### Films that contain indium: electron affinity, ionisation energy and band gap

We report the electron affinity, ionisation energy and band gap of 14 films that contain indium. The values were obtained from PW91 calculations in GPAW. The calculations used structures that had previously been relaxed with PBE.

```
crystal            crystal structure                     film  electron affinity (eV)  ionisation energy (eV)  band gap (eV)
In2BiSb(11-20)                   R3m                    7.2 Å                    4.01                   4.271           0.26
In2SbP(110)                        –   8 Å, Sb at the surface                    3.71                   4.332           0.62
InSb(110)                zinc blende                   14.1 Å                    3.97                   4.404           0.44
GaInSb2(11-20)                   R3m                   11.4 Å                    4.13                   4.584           0.46
In2BiAs(110)                       –  10 Å, As at the surface                    4.46                   4.651           0.19
InCuO2(11-20)                   R-3m                   10.1 Å                    4.47                   4.684           0.22
GaInSbAs(11-20)                 P3m1                    8.7 Å                    3.83                   4.757           0.93
GaInAsP(010)                  Pmc2_1                   14.3 Å                    4.17                   4.882           0.71
Ga5InAs3P3(10-10)               P31m                   18.1 Å                    4.08                   5.002           0.92
InN(11-20)                  wurtzite                    5.4 Å                    4.89                   5.264           0.38
AlIn2AsP2(11-20)                P3m1                    8.3 Å                    3.83                   5.270           1.44
InP(110)                           –    8 Å, P at the surface                    4.09                   5.285           1.19
In2AsP(11-20)                    R3m                    4.3 Å                    3.64                   5.300           1.66
NbInO4(001)                     P2/c                   10.4 Å                    4.43                   6.808           2.38
```

There is a tendency for the band gap to be larger where the ionisation energy is higher. The tendency does not hold for InCuO2(11-20) and In2SbP(110). Although InCuO2(11-20) has a higher ionisation energy, 4.684 eV compared with 4.332 eV, its band gap of 0.22 eV is smaller than the 0.62 eV of In2SbP(110).